**Table of longitudinal speed of sound and elastic constant C13 for crystals that contain antimony**

For 16 crystals that contain antimony, the longitudinal speed of sound and elastic constant C13 were calculated with PET-MAD-S 1.6. The calculations were run in UPET, and the results are collected in the table.

| crystal | longitudinal speed of sound (km/s) | C13 (GPa) |
|---|---|---|
| Ag2AuSb (P-3m1) | 3.0 | 73.7 |
| Ba2SbI (P4/mmm) | 3.1 | 6.7 |
| GaInSb2 (R-3m) | 3.5 | 45.9 |
| In4GeSb2Se (I-42m) | 3.6 | 37.7 |
| In4Sb3P (P-4m2) | 3.8 | 37.8 |
| In2SbAs (P-4m2) | 3.8 | 39.1 |
| GaIn2Sb2As (P3m1) | 3.8 | 26.5 |
| In2SbP (P-4m2) | 4.0 | 41.6 |
| Al2Ga2InSb5 (R3m) | 4.0 | 25.8 |
| InBSb2 (P-4m2) | 4.1 | 46.6 |
| CuSbS2 (P3m1) | 4.5 | 51.5 |
| Ga2In2SbP3 (R3m) | 4.6 | 35.3 |
| GaInB2Sb2P2 (P3m1) | 5.3 | 28.0 |
| Al8Sb3As2P3 (P3m1) | 5.7 | 32.5 |
| Al3SbP2 (P3m1) | 6.1 | 36.6 |
| B4Sb2AsP (P3m1) | 7.0 | 33.1 |

No clear relation between elastic constant C13 and longitudinal speed of sound is seen in this table. The elastic constant C13 of Ag2AuSb, 73.7 GPa, is the highest value in the table. At the other end, 6.7 GPa is obtained for Ba2SbI.